Listed below are 8 films with (110) faces with their surface energy and mean nearest-neighbour distance, as calculated with PET-OMAD-S in UPET.

```
crystal      crystal structure    film  surface energy (J/m²)  mean nearest-neighbour distance (Å)
CsI(110)             CsCl type   9.6 Å                   0.11                                 3.86
TiRu(110)            CsCl type  12.9 Å                   2.61                                 2.59
InP(110)           zinc blende  10.4 Å                   0.69                                 2.53
NbP(110)                I4_1md   3.5 Å                   2.35                                 2.44
Cu(110)                    fcc   3.8 Å                   2.01                                 2.42
CuInS2(110)              I-42d   3.9 Å                   0.40                                 2.29
CdF2(110)             fluorite   7.7 Å                   0.59                                 2.27
ScInN2(110)             P4/mmm   9.1 Å                   1.04                                 2.22
```

The mean nearest-neighbour distance and the surface energy showed no evident connection among these crystals. Of the crystals listed, TiRu(110) had the highest surface energy, 2.61 J/m², and CsI(110) had the lowest surface energy, 0.11 J/m².